**Crystals that contain manganese and their calculated density and formation energy**

UPET 0.3.1 calculations at the PET-OMat-S level were carried out for 9 crystals that contain manganese, and the resulting density and formation energy are tabulated below.

| crystal | structure | density (g/cm³) | formation energy (eV/atom) |
|---|---|---|---|
| NbMnSi2 | P2_1 | 6.0 | -0.35 |
| Mn2Fe3Co3 | R-3m | 8.2 | 0.02 |
| MnNi5Ir6 | P4/mmm | 16.3 | 0.00 |
| Mn2CoIrGe2 | P-6m2 | 10.3 | -0.19 |
| MnZnCo4S8 | F-43m | 4.5 | -0.49 |
| MnCo2Ni4Pd | P-4m2 | 9.2 | 0.01 |
| Mn2AlSb | P2_1 | 6.9 | -0.02 |
| MnCoAs | half-Heusler | 7.5 | -0.22 |
| BaMn2As2 | I4/mmm | 6.5 | -0.57 |

The highest density in the table is found for MnNi5Ir6 (16.3 g/cm³), the lowest for MnZnCo4S8 (4.5 g/cm³). Where the density is higher, the formation energy is, as a rule, higher too. An exception is formed by MnNi5Ir6 and Mn2Fe3Co3: the density of MnNi5Ir6 (16.3 g/cm³) is higher than that of Mn2Fe3Co3 (8.2 g/cm³), yet its formation energy (0.00 eV/atom) is lower than that of Mn2Fe3Co3 (0.02 eV/atom).